For 8 crystals that contain potassium we calculated the formation energy and elastic constant C44 with PET-MAD-S 1.6 in UPET 0.3.1. The values are set out in the following table.

\begin{tabular}{lrrr}
\hline
crystal & structure & formation energy (eV/atom) & C44 (GPa) \\
\hline
KLiPbN2 & P-4m2 & 0.1782 & 4 \\
K2Ag2TeSe & P4mm & -0.7823 & 12 \\
K2AgWCl6 & Fm-3m & -1.2121 & 6 \\
K2PbBr6 & P4/mnc & -1.3550 & 6 \\
K2Na3I5 & I4/mmm & -1.6803 & 6 \\
KClF2 & R-3m & -1.7972 & 13 \\
K2PtF4 & P4/mmm & -2.3601 & 11 \\
KMgF3 & cubic perovskite & -3.6049 & 51 \\
\hline
\end{tabular}

The highest elastic constant C44 belongs to KMgF3 (51 GPa) and the lowest to KLiPbN2 (4 GPa). On the whole, crystals with a higher elastic constant C44 have a lower formation energy. This does not hold for every pair. K2Ag2TeSe has the higher elastic constant C44 (12 GPa against 6 GPa for K2Na3I5), yet its formation energy is higher: −0.7823 eV/atom against −1.6803 eV/atom. Whether each of these crystals can actually be prepared is not shown by such calculations, and some of them are purely hypothetical.